**A table of crystals of three elements with their band gaps**

The table covers 8 crystals of three elements. Its columns give the band gaps, computed with r2SCAN+D3(BJ) in GPAW. The structures were relaxed beforehand with PBE+D3(BJ). The mean atomic mass is not a calculated result. It follows directly from the formula.

| crystal | mean atomic mass (u) | band gap (eV) |
|---|---|---|
| AlAuBr4 (Cmmm) | 90.59 | 0.561 |
| In2BiSb (P4mm) | 140.09 | 0.000 |
| In2SeS (Cm) | 85.17 | 0.888 |
| InAgCl4 (C2/m) | 60.75 | 2.226 |
| Tl2BiSb (P4/mmm) | 184.88 | 0.000 |
| CuAgBr2 (P-4m2) | 82.81 | 1.095 |
| Au4Br3Cl (Imm2) | 132.88 | 2.043 |
| GaCuCl4 (C2/m) | 45.84 | 0.931 |

Split the table in two. The 3 crystals that contain chlorine have a mean band gap of 1.733 eV. The others have a mean of 0.509 eV. Compare the band gap with the mean atomic mass. In most cases the crystal whose band gap is larger has the lower mean atomic mass. Au4Br3Cl is an exception. Its band gap is larger than that of In2SeS (2.043 eV against 0.888 eV). Yet its mean atomic mass is higher: 132.88 u against 85.17 u.